**Computed net spin moments per atom across crystals that contain tin**

For 11 crystals that contain tin I computed the net spin moments per atom with PBEsol in VASP 6.6.1, and the results are collected in the table below. The crystal structures were relaxed beforehand with PBE. Unlike the other columns, the mean atomic mass is simply worked out from the formula.

\begin{tabular}{lrrr}
\hline
crystal & structure & net moment per atom (μB) & mean atomic mass (u) \\
\hline
ZnCuSn2O6 & R3 & 0.100 & 46.2 \\
TiSiSnC & P3m1 & 0.294 & 51.7 \\
GaFe6Sn & P-6m2 & 1.650 & 65.4 \\
Mn2NiSn & Ama2 & 1.194 & 71.8 \\
Fe7Sn4 & P-6m2 & 1.393 & 78.7 \\
Co7Sn4 & P-6m2 & 0.447 & 80.7 \\
Co2Cu3AgSn2 & Amm2 & 0.207 & 81.7 \\
Co3Ag3Sn2 & R-3m & 0.402 & 92.2 \\
CeTi2Sn2Sb & P4mm & 0.164 & 99.2 \\
ZnFeSn8 & C222 & 0.073 & 107.1 \\
BaCoSnTe4 & I-4 & 0.424 & 117.9 \\
\hline
\end{tabular}

- Of all the entries, GaFe6Sn shows the largest net spin moment per atom (1.650 μB) and ZnFeSn8 the smallest (0.073 μB).
- Sorting by mean atomic mass tells little about the net spin moment per atom here, as the two do not appear to be related.
- The 3 crystals that contain iron have a mean net spin moment per atom of 1.039 μB, against 0.404 μB for the rest.